For 12 crystals with the half-Heusler structure I computed the minimum direct gap, lattice parameter a and Poisson's ratio with PBE in CP2K. The table gives the results.

```
crystal  minimum direct gap (eV)   a (Å)  Poisson's ratio
LiZnP                       1.45  5.7561            0.186
LuNiSb                      1.12  6.2952            0.239
HfNiPb                      1.18  6.2459            0.247
TiNiSi                      1.33  5.5794            0.253
HfNiGe                      1.28  5.8610            0.256
TiNiGe                      1.35  5.6740            0.262
TiCoSb                      1.72  5.9141            0.282
HfPtGe                      1.11  6.1744            0.314
ZrPtGe                      1.77  6.2149            0.315
LuNiP                       1.10  5.8734            0.319
NbRuSb                      1.38  6.2243            0.327
TiRuTe                      1.01  6.1674            0.343
```

The highest Poisson's ratio I found is that of TiRuTe (0.343). The lowest Poisson's ratio is that of LiZnP (0.186). The minimum direct gap and the Poisson's ratio do not appear to be related in any clear way here. With a minimum direct gap of 1.12 eV for LuNiSb and 1.10 eV for LuNiP, the two are close, yet the Poisson's ratio differs clearly: 0.239 against 0.319.